## A comparison of transverse speed of sound, linear thermal expansion coefficient at 300 K and minimum optical phonon frequency in crystals that contain cadmium

The table below lists the transverse speed of sound, linear thermal expansion coefficient at 300 K and minimum optical phonon frequency of 13 crystals that contain cadmium, calculated with PBEsol in Quantum ESPRESSO.

```
crystal,structure,transverse speed of sound (km/s),linear thermal expansion at 300 K (×10⁻⁶/K),min. optical phonon at Γ (cm⁻¹)
HgCdSe2,R3m,1.5,3,25.75
Cd2HgS3,P3m1,1.7,3,26.70
CdHgS2,P-4m2,1.6,3,32.77
Cd2TeS,P-4m2,1.7,5,41.01
ZnCdTeSe,Pmm2,1.8,6,44.01
ZnCdSeS,R3m,2.1,6,44.63
CdCl2,Pnnm,1.8,22,52.35
CdS,NiAs type,1.6,18,59.75
CdCO3,R-3c,2.6,8,86.76
CaCdC2O6,R-3,2.9,8,93.27
CdSnF6,R-3,1.8,30,97.48
ZrCdO3,R-3,2.7,8,109.10
CdTiO3,R-3,3.0,8,110.70
```

The data suggest a general tendency: where the minimum optical phonon frequency is higher, the transverse speed of sound is usually higher too. An exception is CdS. Its minimum optical phonon frequency (59.75 cm⁻¹) is higher than that of ZnCdTeSe (44.01 cm⁻¹), yet its transverse speed of sound, 1.6 km/s, is lower than the 1.8 km/s of ZnCdTeSe.